Poisson's ratio and Grüneisen parameter computed for crystals that contain silicon

Calculations with PET-OMAD-S in UPET yielded the Poisson's ratio and Grüneisen parameter of 10 crystals that contain silicon, which are listed below.

| crystal | structure | Poisson's ratio | Grüneisen parameter at 300 K |
|---|---|---|---|
| Si2P2O | Cmc2_1 | 0.091 | −0.074 |
| Si5C | I-4m2 | 0.266 | 0.254 |
| Si2Sn | P3m1 | 0.283 | 0.416 |
| SiGe | Imm2 | 0.282 | 0.602 |
| ZrSiO4 | I4_1/a | 0.303 | 1.135 |
| CaGaSiH | P3m1 | 0.218 | 1.539 |
| Cr3Si | Pm-3n | 0.236 | 1.565 |
| ScZrCo4Si4 | Cmmm | 0.257 | 1.565 |
| ZrSi | Pnma | 0.224 | 1.679 |
| SiSn2 | I4_1/amd | 0.333 | 1.756 |

Within this set, the Grüneisen parameter does not vary in any consistent way with the Poisson's ratio.